### Table: minimum direct gaps for crystals that contain selenium

Table lists 19 crystals that contain selenium with minimum direct gaps, calculated with r2SCAN in GPAW. The crystal structures were relaxed beforehand, with PBEsol. Do not count the mean atomic mass among the results. You can work it out from the formula. A word of caution. These calculations do not show whether a crystal can be made. Some of the crystals here exist only on paper.

| crystal | structure | minimum direct gap (eV) | mean atomic mass (u) |
|---|---|---|---|
| SrLi4Se2I2 | P4/mmm | 2.5 | 59 |
| GeSnSeS3 | P1 | 2.2 | 61 |
| NaGaSe2 | I-42d | 2.4 | 63 |
| Zn4Se3S | Cm | 2.1 | 66 |
| KGaSe2 | I-42d | 2.3 | 67 |
| Sc2GaInSe6 | R3 | 0.8 | 75 |
| Rb5NaSe3 | P-62m | 1.6 | 76 |
| ZnCdSe2 | R3m | 1.2 | 84 |
| Rb2Pd3Se4 | Fddd | 1.2 | 90 |
| MgHgSe2 | P6_3mc | 0.7 | 96 |
| ZnPbSeS | R3m | 1.0 | 96 |
| Zn5HgTe4Se2 | P3m1 | 0.8 | 100 |
| Ag2HgSiTeSe3 | Cm | 0.3 | 101 |
| ZnCd3Te2Se2 | Pm | 0.9 | 102 |
| Cd4Te2SeS | P3m1 | 0.6 | 102 |
| Cd2TeSe | P3m1 | 0.7 | 108 |
| RbAuSe | Cmcm | 2.4 | 120 |
| Cd2HgTe2Se | P3m1 | 0.4 | 127 |
| CdPb2Se3 | P-3m1 | 0.8 | 127 |

Now compare mean atomic mass and minimum direct gap. Crystals with a higher mean atomic mass mostly have a smaller minimum direct gap. This is a tendency, not a strict rule. The trend does not hold for every pair. Compare RbAuSe with Sc2GaInSe6. The mean atomic mass of RbAuSe is 120 u, that of Sc2GaInSe6 is 75 u. But the minimum direct gap of RbAuSe is larger, at 2.4 eV against 0.8 eV.